### Formation energy and mean nearest-neighbour distance of crystals of four elements

Using VASP 6.6.1 with LAK, formation energy and mean nearest-neighbour distance were calculated for 9 crystals of four elements. The table gives the results.

| crystal | structure | formation energy (eV/atom) | mean nearest-neighbour distance (Å) |
|---|---|---|---|
| Cs2AgSbCl6 | Fm-3m | −1.616 | 2.902 |
| Sr2CaSbN | P4/mmm | −1.045 | 2.751 |
| AlB2PN2 | P3m1 | −0.672 | 1.661 |
| HfMo2CN2 | P3m1 | −0.557 | 2.189 |
| TiTaCu2Ag | I4mm | 0.179 | 2.742 |
| TiMoSiC3 | P3m1 | 0.077 | 1.962 |
| La2AlBiO6 | P4/mmm | −2.616 | 2.141 |
| Si3Ge5SnPb | Cm | 0.136 | 2.496 |
| YScIn2N4 | Cm | −0.950 | 2.315 |

Here the formation energy gives no useful hint about the mean nearest-neighbour distance. Of all entries, Cs2AgSbCl6 has the largest mean nearest-neighbour distance (2.902 Å) and AlB2PN2 the smallest (1.661 Å).